For each of 7 films with (0001) faces, the band gap, electron affinity and ionisation energy were calculated using PBE as implemented in VASP 6.6.1, and the results are collected in the following table. The atomic positions and cell parameters used were those obtained from a previous PBEsol relaxation.

```
crystal         crystal structure             film  band gap (eV)  electron affinity (eV)  ionisation energy (eV)
SiO2(0001)                 P3_221            7.3 Å           3.65                     4.8                   8.483
In2S3(0001)                  R-3c           11.7 Å           0.92                     5.8                   6.755
In2O3(0001)                P3_121            4.9 Å           1.14                     5.5                   6.688
Si3N4(0001)                P6_3/m            5.8 Å           2.32                     3.8                   6.168
Rh2O3(0001)                  R-3c            9.2 Å           0.46                     4.5                   4.976
Sn(0001)                 P6_3/mmc  7.6 Å, H-capped           0.20                     4.4                   4.587
TlMo3Te3(0001)             P6_3/m            9.1 Å           0.17                     4.3                   4.466
```

The electron affinity ranges from 3.8 eV for Si3N4(0001) to 5.8 eV for In2S3(0001). The electron affinity and the ionisation energy are positively correlated in this set, in that a larger electron affinity usually goes together with a higher ionisation energy. The trend does not hold for Sn(0001) and Si3N4(0001). The electron affinity is larger for Sn(0001) (4.4 eV) than for Si3N4(0001) (3.8 eV), but the ionisation energy of Sn(0001), 4.587 eV, is lower than the 6.168 eV of Si3N4(0001).